### Crystals of the CsCl type that contain cobalt: Debye temperature, lattice parameter a and formation energy

Below are 9 crystals of the CsCl type that contain cobalt with their Debye temperature, lattice parameter a and formation energy. All values are calculated: PET-OMat-S, run in UPET.

| crystal | elastic Debye temperature (K) | a (Å) | formation energy (eV/atom) |
|---|---|---|---|
| FeCo | 454.15 | 2.8422 | -0.059 |
| MnCo | 502.25 | 2.8506 | -0.062 |
| AlCo | 594.50 | 2.8512 | -0.608 |
| GaCo | 374.26 | 2.8827 | -0.269 |
| CoGe | 222.40 | 2.9267 | -0.025 |
| TiCo | 428.76 | 2.9823 | -0.396 |
| InCo | 294.87 | 3.1247 | 0.132 |
| CoSn | 182.44 | 3.1548 | 0.137 |
| HfCo | 293.84 | 3.1580 | -0.400 |

The lattice parameter a and the Debye temperature tend to move in opposite directions here. AlCo and FeCo go against this. AlCo has the larger lattice parameter a (2.8512 Å against 2.8422 Å), yet its Debye temperature is higher: 594.50 K against 454.15 K. In the series AlCo 594.50 K, GaCo 374.26 K, InCo 294.87 K, one element steps down its group, and the Debye temperature falls at each step.